# Estimated Vickers hardness and maximum zone-centre phonon frequency without LO shift of crystals that contain gallium from calculation

The estimated Vickers hardness and maximum zone-centre phonon frequency without LO shift shown in the table for 13 crystals that contain gallium are not measured but computed, using SevenNet-0 as implemented in SevenNet 0.13.0.

```
crystal         structure  estimated Vickers hardness (GPa)  max. phonon at Γ, no LO shift (cm⁻¹)
GaIn3Sb4            P-43m                               1.9                                162.70
Ga3InSb4             Amm2                               2.2                                177.23
GaIn3As4            P-43m                               3.0                                200.30
Ga5InSb3As3            Cm                               2.7                                204.49
GaAs          zinc blende                               4.0                                217.25
AlGaIn2Sb4             Cm                               2.0                                276.28
GaAlSb2               R3m                               2.5                                280.48
AlGa2SbAs2           Imm2                               3.2                                310.82
Al2Ga5Sb4As3          R3m                               2.9                                315.38
Ga6Sb2AsP3             Pm                               3.4                                328.89
Ga5SbAs2P2            R3m                               3.7                                335.80
Ga6P5N               C222                               4.5                                340.96
Al5GaAs2N4           P31m                               5.4                                605.73
```

Al5GaAs2N4 stands out with a maximum zone-centre phonon frequency without LO shift of 605.73 cm⁻¹, the highest in the table, while the maximum zone-centre phonon frequency without LO shift of GaIn3Sb4, at 162.70 cm⁻¹, is the lowest. The table suggests that the maximum zone-centre phonon frequency without LO shift follows the estimated Vickers hardness in the same direction, so that a higher estimated Vickers hardness generally goes along with a higher maximum zone-centre phonon frequency without LO shift. Compare GaAs with Al2Ga5Sb4As3: GaAs has the higher estimated Vickers hardness, 4.0 GPa against 2.9 GPa, while its maximum zone-centre phonon frequency without LO shift of 217.25 cm⁻¹ is lower than the 315.38 cm⁻¹ of Al2Ga5Sb4As3. The 5 crystals that contain indium have a mean maximum zone-centre phonon frequency without LO shift of 204.20 cm⁻¹, compared with 341.91 cm⁻¹ for the remaining ones.